**Table: band gaps of crystals that contain rubidium**

The table lists band gaps for 13 crystals that contain rubidium, calculated with r2SCAN in the unnamed plane-wave code. Only the mean atomic mass is not computed here. It is derived from the formula.

```
crystal	structure	mean atomic mass (u)	band gap (eV)
Rb2GeF6	P-3m1	40	7.2
RbBr	CsCl type	83	4.8
RbBr	Pm-3m	83	4.8
Rb4I3Cl	Pm-3m	95	4.5
RbAlMo2O8	P-3m1	36	4.4
Rb2BaS2	P-3m1	74	2.7
Rb2TiCl6	Fm-3m	48	2.5
RbGeF3	cubic perovskite	43	2.1
Rb2NiO2	I4/mmm	52	1.8
RbAg3Se2	C2/m	95	0.4
Rb3Fe	Cu3Au type	78	0.0
Rb2Hg	P4/mmm	124	0.0
RbFe2	fluorite	66	0.0
```

In this set, the mean atomic mass does not follow the band gap in any clear way.